# Net spin moment per atom and volume per atom of crystals of space group P1 that contain oxygen, calculated values

The following table gives net spin moment per atom and volume per atom for 11 crystals of space group P1 that contain oxygen. The values were obtained from PBE+U calculations performed with VASP 6.6.1.

| crystal | net moment per atom (μB) | volume per atom (Å³) |
|---|---|---|
| Sr2Sc2FeO6 | 0.00 | 14.36 |
| LiNiIrO4 | 0.00 | 10.89 |
| V7SnO12 | 0.05 | 11.10 |
| Na8VO6 | 0.07 | 15.05 |
| KVS2O7 | 0.18 | 15.03 |
| VMn5Cr6O16 | 0.21 | 11.41 |
| Li14Fe2O9 | 0.32 | 9.51 |
| Ca4Fe8NiO17 | 0.40 | 12.00 |
| Zn4FeO5 | 0.40 | 12.60 |
| V2CdNiO6 | 0.40 | 11.16 |
| SrMn2Si2O8 | 0.61 | 13.79 |

V7SnO12 (volume per atom 11.10 Å³, net spin moment per atom 0.05 μB) and V2CdNiO6 (volume per atom 11.16 Å³, net spin moment per atom 0.40 μB) are nearly matched in the first property and distinct in the second. No clear relation between volume per atom and net spin moment per atom is evident in this table.